The following table gives the formation energy, volume per atom, Young's modulus and density of 9 crystals that contain antimony. Every value in it was calculated with SevenNet-0 in SevenNet.

```
crystal              formation energy (eV/atom)  volume per atom (Å³)  Young's modulus (GPa)  density (g/cm³)
CsSb2Se6 (Fd-3m)                        -0.2202                33.094                    7.2            4.740
GaIn4Sb3As2 (Cm)                        -0.1598                32.318                   37.0            5.365
Na2MnZnSb2 (P-4m2)                      -0.2315                25.081                   19.5            4.522
Mn2NiCuBiSb (Pmm2)                       0.0456                19.074                   61.9            8.167
Nb3Sb (Pm-3n)                           -0.2341                18.741                  189.0            8.871
ZrNi2Sb (P6_3/mmc)                      -0.5701                16.148                   88.0            8.493
Mn2Cu2SbAs (P2_1/m)                      0.0240                15.875                   42.6            7.560
BiSbO4 (P2_1/c)                         -1.3271                15.294                   83.8            7.143
Mn4Co8Pb3Sb (Pm-3m)                      0.1552                14.005                   84.7           10.631
```

The Young's modulus ranges from 7.2 GPa for CsSb2Se6 up to 189.0 GPa for Nb3Sb. Broadly, I see Young's modulus and density rising and falling together here, in the sense that a higher Young's modulus tends to come with a higher density. I would point to Na2MnZnSb2 and CsSb2Se6 as a case that goes against this. Although Na2MnZnSb2 has the higher Young's modulus (19.5 GPa, compared with 7.2 GPa), its density (4.522 g/cm³) is lower than that of CsSb2Se6 (4.740 g/cm³).